The band gap and effective electron mass of the 8 crystals that contain lithium in the following table are calculated values, obtained with rev-vdW-DF2 as implemented in CP2K 2026.2.

| crystal | structure | band gap (eV) | electron mass (mₑ) |
|---|---|---|---|
| Li5PS4Cl2 | Amm2 | 2.53 | 1.27 |
| LiZnPSe4 | I-4 | 1.35 | 1.01 |
| LiZnPTe2Se2 | C2 | 0.63 | 0.66 |
| LiGaS2 | I-42d | 2.75 | 0.33 |
| Li2Ga2SeS3 | C2 | 2.48 | 0.30 |
| Li2Ga2Se3S | C2 | 2.04 | 0.25 |
| LiGaSe2 | I-42d | 1.87 | 0.23 |
| KLiTe | P4/nmm | 2.24 | 0.21 |

No consistent pattern links the effective electron mass to the band gap among the crystals listed. The effective electron mass ranges from 0.21 mₑ for KLiTe up to 1.27 mₑ for Li5PS4Cl2.